Table of bulk moduli: crystals of two elements

Below are 7 crystals of two elements. Their bulk moduli come from PBEsol calculations run in the unnamed code. The mean atomic mass is not a calculated result. It follows directly from the formula.

| crystal | structure | bulk modulus (GPa) | mean atomic mass (u) |
|---|---|---|---|
| HgSe | P3_221 | 29 | 139.78 |
| GdAg2 | I4/mmm | 82 | 124.33 |
| YGe3 | Cmcm | 83 | 76.70 |
| AuGa2 | fluorite | 87 | 112.14 |
| ZrAl3 | I4/mmm | 108 | 43.04 |
| Cu3Ge | P-6m2 | 132 | 65.82 |
| Fe3Co | P4/mmm | 211 | 56.62 |

As a tendency, the crystals with the higher bulk moduli are those with the lower mean atomic masses, with some exceptions. One case against the tendency: AuGa2 has a bulk modulus of 87 GPa and YGe3 one of 83 GPa, but the mean atomic mass of AuGa2 (112.14 u) is higher than that of YGe3 (76.70 u). The bulk modulus is almost equal for GdAg2 (82 GPa) and YGe3 (83 GPa), but the mean atomic mass is 124.33 u for the first and 76.70 u for the second.